Below are the band gap, electron affinity and mean nearest-neighbour distance for 13 films with (010) faces. All values were calculated with PBEsol using Quantum ESPRESSO.

| crystal | crystal structure | film | band gap (eV) | electron affinity (eV) | mean nearest-neighbour distance (Å) |
|---|---|---|---|---|---|
| PtI2(010) | P2_1/c | 17.0 Å | 0.5 | 5.02 | 2.5822 |
| MgV2O6(010) | C2/m | 3.5 Å | 2.5 | 4.92 | 1.7200 |
| ZrTiO4(010) | P2/c | 15.4 Å | 3.1 | 4.81 | 1.9120 |
| In2CuAuO4(010) | C2/m | 5.0 Å | 0.2 | 4.39 | 1.9611 |
| Hg5Te4Se(010) | Cm | 4.6 Å | 1.2 | 3.83 | 2.6902 |
| Ta2O5(010) | Pmmn | 6.5 Å | 1.9 | 3.73 | 1.9263 |
| GaAl3N4(010) | Cm | 4.7 Å | 1.8 | 3.65 | 1.8342 |
| Na2LiN3O6(010) | Imm2 | 5.1 Å | 2.4 | 2.67 | 1.5270 |
| Sc3AlN4(010) | P2_1/m | 6.2 Å | 1.1 | 2.58 | 1.9900 |
| CaLiN(010) | Pnma | 3.6 Å | 0.2 | 2.17 | 2.0169 |
| Y2AlGaN4(010) | Cm | 8.7 Å | 1.4 | 2.16 | 1.9608 |
| KClO3(010) | P2_1/m | 5.6 Å | 5.5 | 1.36 | 1.7310 |
| CsO(010) | Immm | 6.4 Å | 1.2 | 1.14 | 2.1486 |

In most cases, a crystal with a larger band gap has a smaller mean nearest-neighbour distance. Hg5Te4Se(010) goes against this tendency. Its band gap is larger than that of In2CuAuO4(010) (1.2 eV against 0.2 eV), yet its mean nearest-neighbour distance, 2.6902 Å, is larger than the 1.9611 Å of In2CuAuO4(010).

A second exception involves ZrTiO4(010) and Na2LiN3O6(010). ZrTiO4(010) has the larger band gap (3.1 eV against 2.4 eV), yet its mean nearest-neighbour distance of 1.9120 Å is larger than the 1.5270 Å found for Na2LiN3O6(010). For the 7 crystals that contain oxygen, the band gap averages 2.4 eV. The other crystals average 1.0 eV.